This table covers 8 films that contain selenium. It gives their electron affinity, ionisation energy and surface energy, calculated with PBE. The program was ABINIT 10.8.3.

| crystal | crystal structure | film | electron affinity (eV) | ionisation energy (eV) | surface energy (J/m²) |
|---|---|---|---|---|---|
| RuTeSe(100) | Pmn2_1 | 9.8 Å | 4.9 | 4.9 | 1.05 |
| Pb5Te2Se3(100) | C2/m | 6.5 Å | 4.2 | 4.6 | 0.36 |
| SiSe2(110) | I-42d | 6.3 Å | 4.3 | 6.1 | 0.45 |
| ZnCdHgSe3(11-20) | P3m1 | 4.3 Å | 4.0 | 5.7 | 0.15 |
| Zn3Se2S(11-20) | P3m1 | 8.0 Å | 3.8 | 5.8 | 0.31 |
| Li4SeS(11-20) | R-3m | 4.2 Å | 2.0 | 5.2 | 0.41 |
| Hg2SeS(10-10) | P6_3mc | 11.3 Å | 5.2 | 5.4 | 0.17 |
| Sc2GeTe3Se(010) | Imm2 | 5.9 Å | 4.2 | 4.7 | 0.17 |

No consistent relation between the ionisation energy and the electron affinity appears in this set. Split the table. The 3 crystals that contain tellurium average 4.7 eV in ionisation energy. The others average 5.6 eV. The highest ionisation energy belongs to SiSe2(110), at 6.1 eV. The lowest ionisation energy belongs to Pb5Te2Se3(100), at 4.6 eV.